# Calculated defect formation energy and outward shift of the neighbours, point defects in crystals that contain oxygen

11 point defects in crystals that contain oxygen, each with its defect formation energy and outward shift of the neighbours. The numbers come from my SevenNet-0 calculations in SevenNet.

```
crystal    crystal structure                                      defect  defect formation energy (eV)  mean outward shift of neighbours (Å)
Al2O3                   C2/m   O vacancy (site 2 of 3), cell of 29 atoms                           7.1                                 -0.09
LuScB2O6                 R-3                 O vacancy, cell of 39 atoms                           6.8                                 -0.18
Ba2ZrTiO6               Amm2  O vacancy (next to 1 Ti), cell of 29 atoms                           5.2                                  0.41
HfO2                    Pbca                Hf vacancy, cell of 23 atoms                           4.8                                  0.28
ZnGaTlO4                 R3m         Tl-on-Ga antisite, cell of 28 atoms                           3.6                                  0.20
BaSrNb2O6             P4/mmm                Nb vacancy, cell of 29 atoms                           1.8                                  0.20
ZnIn4CdO8              F-43m         Zn-on-In antisite, cell of 28 atoms                           1.7                                 -0.03
LaBi2IO4              P4/mmm                 I vacancy, cell of 31 atoms                           1.2                                  0.00
Li2TaNbO6                 R3         Nb-on-Ta antisite, cell of 40 atoms                           1.2                                  0.01
NbO                    Pm-3m                Nb vacancy, cell of 23 atoms                          -2.8                                  0.00
MgZnO2                  R-3m         Mg-on-Zn antisite, cell of 28 atoms                          -2.8                                 -0.03
```

The outward shift of the neighbours does not track the defect formation energy here, as far as I can see. 3 crystals contain niobium. Their defect formation energy averages 0.1 eV, against 3.5 eV for the remaining ones. Defect energies are for neutral defects, with atoms exchanged with the pure elements.